For 15 crystals that contain niobium, density and mean nearest-neighbour distance were computed at the LDA level with VASP, as listed below. Unlike the other columns, mean atomic mass follows directly from the formula.

| crystal | structure | density (g/cm³) | mean nearest-neighbour distance (Å) | mean atomic mass (u) |
|---|---|---|---|---|
| Ta2NbVN4 | P3m1 | 9.700 | 1.9262 | 70.22 |
| Hf2NbIrO8 | Cmm2 | 9.199 | 1.9951 | 64.17 |
| Hf2TiNbO8 | Pmm2 | 8.537 | 2.0011 | 52.15 |
| KNaTaNbO6 | R3 | 5.908 | 2.0657 | 43.19 |
| YNbO4 | P-4m2 | 6.123 | 2.0959 | 40.97 |
| Nb3Cr2N5 | P-6m2 | 7.958 | 2.1131 | 45.27 |
| TaNbCr2Al2C2 | P3m1 | 7.661 | 2.1709 | 56.98 |
| HfNb2WN4 | P2/m | 12.059 | 2.1730 | 75.52 |
| NbWCN | Pmn2_1 | 12.112 | 2.1735 | 75.69 |
| Ba2LuNbO6 | Fm-3m | 7.502 | 2.1866 | 63.85 |
| TaNbN2 | Imm2 | 11.926 | 2.1963 | 75.47 |
| ZrNbC2 | P-3m1 | 7.352 | 2.2655 | 52.04 |
| Ta3Nb4W | Pmmm | 13.448 | 2.7841 | 137.29 |
| ZrTaNb2W2 | Pmma | 12.782 | 2.7953 | 137.61 |
| Nb3Ge | Cu3Au type | 8.936 | 2.8473 | 87.84 |

A higher mean atomic mass tends to go with a higher density in this set. Counterexample: Nb3Ge, mean atomic mass 87.84 u, density 8.936 g/cm³, against TaNbN2, mean atomic mass 75.47 u, density 11.926 g/cm³. The mean atomic mass is higher for Nb3Ge, the density lower. Nb3Ge is less dense than TaNbN2 despite its heavier atoms, because each atom takes up more room: 16.32 Å³ compared with 10.51 Å³. With density equal to mean atomic mass over volume per atom, that fully accounts for the result. The same holds for Ba2LuNbO6 and Hf2TiNbO8. With 63.85 u, Ba2LuNbO6 has a higher mean atomic mass than Hf2TiNbO8 at 52.15 u, but its density of 7.502 g/cm³ is lower than the value of 8.537 g/cm³ found for Hf2TiNbO8. Density is mean atomic mass divided by volume per atom. For Ba2LuNbO6 the atoms are heavier than for Hf2TiNbO8, but the volume per atom is 14.13 Å³ against 10.14 Å³. The larger volume is why Ba2LuNbO6 ends up less dense. Ta3Nb4W has the highest density in the table, 13.448 g/cm³, and KNaTaNbO6 the lowest, 5.908 g/cm³. 4 entries contain tungsten. Their density averages 12.600 g/cm³, compared with 8.255 g/cm³ for the others.